Calculated density of states near the Fermi level and formation energy for crystals that contain nitrogen

Listed here are 14 crystals that contain nitrogen together with their density of states near the Fermi level and formation energy, which were obtained from PBE calculations in CP2K 2026.2. The mean atomic mass is not a calculated result but follows directly from the chemical formula.

```
crystal    structure  DOS within 0.2 eV of the Fermi level (states/eV per atom)  mean atomic mass (u)  formation energy (eV/atom)
Sc3NbN4        Pm-3m                                                       0.21                  35.5                       -1.84
Hf2PN           R-3m                                                       0.22                 100.5                       -1.46
Zr4HfC2N3         Cm                                                       0.25                  60.9                       -1.53
Zr3Hf2CN4       I4mm                                                       0.31                  69.9                       -1.71
Ti4AlN5         C2/m                                                       0.31                  28.8                       -1.65
AlWN2           Imm2                                                       0.32                  59.7                       -0.39
TaWN2         Pmc2_1                                                       0.40                  98.2                       -0.74
Ti3NbN4       P4/mmm                                                       0.43                  36.6                       -1.61
TaNb3N4         Pmmm                                                       0.44                  64.5                       -1.03
TiTaN2      I4_1/amd                                                       0.44                  64.2                       -1.45
TiNbV2N4        P3m1                                                       0.49                  37.3                       -1.15
TaVN          P4/nmm                                                       0.49                  82.0                       -0.92
NbMo2CN2        I4mm                                                       0.55                  54.1                       -0.38
TaNb2VN4         R3m                                                       0.60                  59.2                       -1.01
```

With 0.60 states/eV per atom, TaNb2VN4 shows the highest density of states near the Fermi level in the table, while the lowest density of states near the Fermi level, 0.21 states/eV per atom, belongs to Sc3NbN4. Crystals with a higher density of states near the Fermi level tend to have a higher formation energy as well.

Compared with AlWN2, TiNbV2N4 has a higher density of states near the Fermi level (0.49 states/eV per atom vs. 0.32 states/eV per atom) and still a lower formation energy (-1.15 eV/atom vs. -0.39 eV/atom), contrary to the trend. On average, crystals that contain vanadium (3 of them) show a density of states near the Fermi level of 0.53 states/eV per atom, and the others one of 0.35 states/eV per atom.